Crystals that contain cadmium and their formation energy and band gap

Below are 10 crystals that contain cadmium. The columns give their formation energy and band gap. These values come from PBEsol+D3 calculations in GPAW 26.7.0. Unlike the other values, the mean atomic mass is not computed. It comes from the formula alone.

\begin{tabular}{lrrrr}
\hline
crystal & structure & formation energy (eV/atom) & band gap (eV) & mean atomic mass (u) \\
\hline
Al2CdS4 & spinel & -1.116 & 2.49 & 42 \\
Cs2CdPbCl6 & Fm-3m & -1.674 & 2.28 & 80 \\
CsCdCl3 & cubic perovskite & -1.669 & 1.67 & 70 \\
Cs2CdPbBr6 & Fm-3m & -1.551 & 1.60 & 106 \\
In2CdS4 & spinel & -0.744 & 1.34 & 67 \\
CdSiP2 & I-42d & -0.242 & 1.19 & 51 \\
CdGeP2 & I-42d & -0.131 & 0.95 & 62 \\
Cs2CdPbI6 & Fm-3m & -1.309 & 0.94 & 135 \\
CdSnP2 & I-42d & -0.124 & 0.47 & 73 \\
Cd2SnPbP4 & I-4 & -0.025 & 0.00 & 84 \\
\hline
\end{tabular}

The highest formation energy belongs to Cd2SnPbP4, with -0.025 eV/atom. The lowest belongs to Cs2CdPbCl6, with -1.674 eV/atom. Crystals with a larger band gap mostly have a lower formation energy. This is a tendency, not a strict rule. Compare Al2CdS4 with CsCdCl3. The band gap is larger for Al2CdS4, at 2.49 eV against 1.67 eV. The formation energy of Al2CdS4, -1.116 eV/atom, is nevertheless higher than that of CsCdCl3, -1.669 eV/atom.

Measured band gaps are usually larger than those from PBEsol+D3.